The rows hold 10 crystals that contain chlorine. Their band gap, maximum atomic spin moment and Young's modulus are calculated values, obtained with PBEsol in the unnamed code.

| crystal | band gap (eV) | max. spin moment of an atom (μB) | Young's modulus (GPa) |
|---|---|---|---|
| Na6MnCl8 (Fm-3m) | 2.4 | 4.337 | 32.9 |
| K5NaMnCl8 (Immm) | 2.5 | 4.348 | 25.0 |
| FeH4Cl2O2 (C2/m) | 0.0 | 3.276 | 23.5 |
| K4Na2MnCl8 (I4/mmm) | 2.4 | 4.333 | 21.2 |
| KLiMnCl6 (P312) | 1.7 | 2.762 | 18.2 |
| MnH4Cl2O2 (C2/m) | 1.5 | 4.037 | 17.3 |
| Rb3Cr2Cl9 (P6_3/mmc) | 1.5 | 2.547 | 16.8 |
| Rb3Mo2Cl9 (P6_3/mmc) | 0.6 | 1.240 | 16.5 |
| KMnAgCl6 (P312) | 0.7 | 2.749 | 12.8 |
| KNaMnCl6 (P312) | 1.7 | 2.766 | 12.1 |

- The Young's modulus ranges from 12.1 GPa for KNaMnCl6 to 32.9 GPa for Na6MnCl8.
- Sort the rows by maximum atomic spin moment, and the Young's modulus mostly rises along with it.
- KNaMnCl6 breaks the tendency. With 2.766 μB, its maximum atomic spin moment is larger than the 2.547 μB of Rb3Cr2Cl9. Its Young's modulus of 12.1 GPa is lower than the 16.8 GPa of Rb3Cr2Cl9.
- Na6MnCl8 and K4Na2MnCl8 match in maximum atomic spin moment (4.337 μB, 4.333 μB) but not in Young's modulus (32.9 GPa, 21.2 GPa).